The volume per atom, density and band gap of crystals of space group I-4

The table below lists the volume per atom, density and band gap of 14 crystals of space group I-4. I calculated all values with PBEsol in SIESTA 5.4.2.

| crystal | volume per atom (Å³) | density (g/cm³) | band gap (eV) |
|---|---|---|---|
| NbInS4 | 26.21 | 3.55 | 0.81 |
| BNO4 | 8.05 | 3.05 | 6.09 |
| Ga2AgAuS4 | 21.26 | 5.59 | 0.55 |
| AlTlHgTe4 | 32.69 | 6.84 | 0.00 |
| Ca2TiGeAs4 | 24.63 | 4.22 | 0.00 |
| CaMgW2Se8 | 25.61 | 5.75 | 0.00 |
| ZnIn2Te4 | 33.41 | 5.72 | 0.84 |
| GaInCu2S4 | 19.75 | 4.62 | 0.60 |
| GaAgHg2Te4 | 31.78 | 7.11 | 0.00 |
| ScNbS4 | 26.55 | 2.77 | 1.60 |
| Lu4GeSnTe2 | 36.40 | 6.54 | 0.24 |
| BAsO4 | 11.32 | 3.66 | 4.14 |
| BPO4 | 10.19 | 2.87 | 7.52 |
| Ga2HgTe4 | 30.94 | 6.52 | 0.77 |

Crystals with a larger band gap mostly turn out to have a lower density. The tendency does not hold for Ga2HgTe4 compared with Ca2TiGeAs4. Although the band gap of Ga2HgTe4 is larger (0.77 eV against 0.00 eV), its density, 6.52 g/cm³, is higher than the 4.22 g/cm³ of Ca2TiGeAs4. On average, the band gap is 5.92 eV for the 3 crystals that contain boron and 0.49 eV for the rest. I should mention that PBEsol usually gives band gaps smaller than those found by measurement.